In this table you will find 9 point defects in crystals that contain zinc. I computed their substitution energy, distance to the site's neighbours and density of states near the Fermi level with PBE, running VASP 6.6.1.

| crystal | crystal structure | defect | substitution energy (eV) | mean distance to neighbours (Å) | DOS within 0.4 eV of the Fermi level (states/eV per atom) |
|---|---|---|---|---|---|
| ZnCuO2 | P-4m2 | Mn-doped, cell of 32 atoms | -1.3 | 1.75 | 0.479 |
| ZnAl3 | Cu3Au type | Ni-doped, cell of 32 atoms | -0.8 | 2.75 | 0.394 |
| ZnBe4Pd | F-43m | Al-doped, cell of 24 atoms | -0.6 | 2.59 | 0.146 |
| VZn3 | Cu3Au type | Ga-doped, cell of 32 atoms | -0.5 | 2.72 | 0.508 |
| Ti2ZnPd | P4mm | In-doped, cell of 32 atoms | 0.3 | 2.96 | 0.691 |
| HfZn2 | cubic Laves | In-doped, cell of 24 atoms | 0.4 | 2.71 | 0.880 |
| ZnAl6 | R-3m | Si-doped, cell of 28 atoms | 0.5 | 2.83 | 0.363 |
| ZnAl | R-3m | Si-doped, cell of 32 atoms | 0.6 | 2.82 | 0.341 |
| CaZn2Sb2 | P-3m1 | Bi-doped, cell of 30 atoms | 3.0 | 3.21 | 0.156 |

On the whole, crystals with a higher substitution energy also have a larger distance to the site's neighbours, though the rule is not strict. I would point to In-doped HfZn2 and Ni-doped ZnAl3 as a case that goes against this. Although In-doped HfZn2 has the higher substitution energy (0.4 eV, compared with -0.8 eV), its distance to the site's neighbours (2.71 Å) is smaller than that of Ni-doped ZnAl3 (2.75 Å). The substitution energy ranges from -1.3 eV for Mn-doped ZnCuO2 up to 3.0 eV for Bi-doped CaZn2Sb2.